# Overview of mean nearest-neighbour distance, density of states near the Fermi level and work function for films with (100) faces that contain nitrogen

The table below lists the mean nearest-neighbour distance, density of states near the Fermi level and work function of 9 films with (100) faces that contain nitrogen, all calculated with r2SCAN in the unnamed plane-wave code.

\begin{tabular}{lrrrrr}
\hline
crystal & crystal structure & film & mean nearest-neighbour distance (Å) & DOS within 0.2 eV of the Fermi level (states/eV per atom) & work function (eV) \\
\hline
ZrHfN(100) & Cmmm & 11.2 Å & 2.217 & 0.605 & 3.576 \\
V8N(100) & P4\_2/mnm & 17.2 Å & 2.199 & 1.006 & 4.760 \\
Zr3HfN4(100) & Imm2 & 6.3 Å & 2.135 & 0.513 & 3.851 \\
TaNbN(100) & P4/nmm & 6.3 Å & 2.110 & 0.680 & 3.566 \\
NbW2CN2(100) & C2 & 9.1 Å & 2.110 & 0.363 & 3.498 \\
HfTi5N6(100) & C2/m & 12.9 Å & 2.087 & 0.432 & 2.731 \\
Ti3CN2(100) & C2/m & 13.5 Å & 2.064 & 0.343 & 3.507 \\
Ti2N(100) & I4\_1/amd & 4.1 Å & 2.058 & 0.492 & 3.355 \\
TiMoN(100) & Imma & 8.3 Å & 2.021 & 0.596 & 3.453 \\
\hline
\end{tabular}

- ZrHfN(100) comes out with the largest mean nearest-neighbour distance, at 2.217 Å, while TiMoN(100) has the smallest mean nearest-neighbour distance, at 2.021 Å.
- There is a rough trend that the mean nearest-neighbour distance is larger where the work function is larger.
- The trend breaks for TiMoN(100) and HfTi5N6(100). TiMoN(100) has a work function of 3.453 eV and HfTi5N6(100) one of 2.731 eV, yet the mean nearest-neighbour distance is 2.021 Å for TiMoN(100) and 2.087 Å for HfTi5N6(100), so smaller for TiMoN(100).